### Density, band gap, maximum zone-centre phonon frequency without LO shift and volume per atom of crystals that contain phosphorus

For 14 crystals that contain phosphorus, we calculated the density, band gap, maximum zone-centre phonon frequency without LO shift and volume per atom with LDA as implemented in SIESTA 5.4.2.

```
crystal	structure	density (g/cm³)	band gap (eV)	max. phonon at Γ, no LO shift (cm⁻¹)	volume per atom (Å³)
In4Sb3P	P-43m	5.644	0.000	283.6	31.5
MgZnPI	P3m1	3.886	0.908	421.4	26.4
AlSbP2	R3m	3.520	0.000	483.9	24.8
Al2SbP	R3m	3.538	0.459	422.8	24.3
Zn2PI	P3m1	4.951	0.890	364.6	24.2
AlInAsP	Pmm2	4.346	1.089	412.6	23.7
KCd4P3	R-3m	5.372	0.000	286.0	22.5
CdGeP2	I-42d	4.714	0.851	385.5	21.8
Al2GaInP4	P3m1	3.535	1.110	450.0	21.3
Li3P	P6/mmm	1.128	0.825	563.5	19.1
MgAuP	P-62m	8.310	0.000	328.9	16.8
Zn2PF	P-6m2	4.699	0.000	402.1	16.0
MgCuP	Pnma	4.674	0.000	358.1	14.1
InBPN	P3m1	5.220	0.000	952.9	13.6
```

InBPN shows the highest maximum zone-centre phonon frequency without LO shift, 952.9 cm⁻¹. At the other end, In4Sb3P has the lowest maximum zone-centre phonon frequency without LO shift, 283.6 cm⁻¹. A higher maximum zone-centre phonon frequency without LO shift generally goes with a lower density, although not in every case. InBPN and MgZnPI run against this tendency. InBPN has the higher maximum zone-centre phonon frequency without LO shift of the two (952.9 cm⁻¹ against 421.4 cm⁻¹), yet its density is higher (5.220 g/cm³ against 3.886 g/cm³).

Measured volumes are usually slightly larger than those from LDA. The densities reported here are thus expected to be slightly too high. Whether all of these crystals can be made is not settled by such calculations. Some of them exist only on paper.